We calculated electron affinity, minimum direct gap and ionisation energy for 6 films with (11-20) faces. The method was revTPSS and the program was VASP. The results are collected in the table below. The crystal structures were relaxed beforehand with PBEsol, a different method from the one used for these values.

```
crystal          crystal structure    film  electron affinity (eV)  minimum direct gap (eV)  ionisation energy (eV)
MgHgTeSe(11-20)               P3m1   4.4 Å                   3.591                      2.3                   5.855
CaSb2O6(11-20)               P-31m   7.9 Å                   5.247                      1.9                   7.184
Cd2TeSe(11-20)                 R3m   8.9 Å                   3.973                      1.5                   5.517
Cd2PI(11-20)                  P3m1  10.9 Å                   3.779                      1.2                   4.959
Na4HgP2(11-20)                R-3m   9.9 Å                   2.489                      1.0                   3.488
AlBP2(11-20)                   R3m   8.8 Å                   4.627                      0.9                   5.115
```

The highest ionisation energy in this set belongs to CaSb2O6(11-20), and the lowest ionisation energy belongs to Na4HgP2(11-20). Their values are 7.184 eV and 3.488 eV. For most crystals here, the minimum direct gap and the ionisation energy change in the same direction. A larger minimum direct gap usually comes with a higher ionisation energy. The tendency does not hold everywhere. Take MgHgTeSe(11-20) and CaSb2O6(11-20). The minimum direct gap of MgHgTeSe(11-20) is 2.3 eV and that of CaSb2O6(11-20) is 1.9 eV, so MgHgTeSe(11-20) has the larger minimum direct gap. Even so, the ionisation energy of MgHgTeSe(11-20) is lower than that of CaSb2O6(11-20), 5.855 eV compared with 7.184 eV. The 3 crystals that contain phosphorus have a mean ionisation energy of 4.521 eV. For the rest, the mean is 6.185 eV.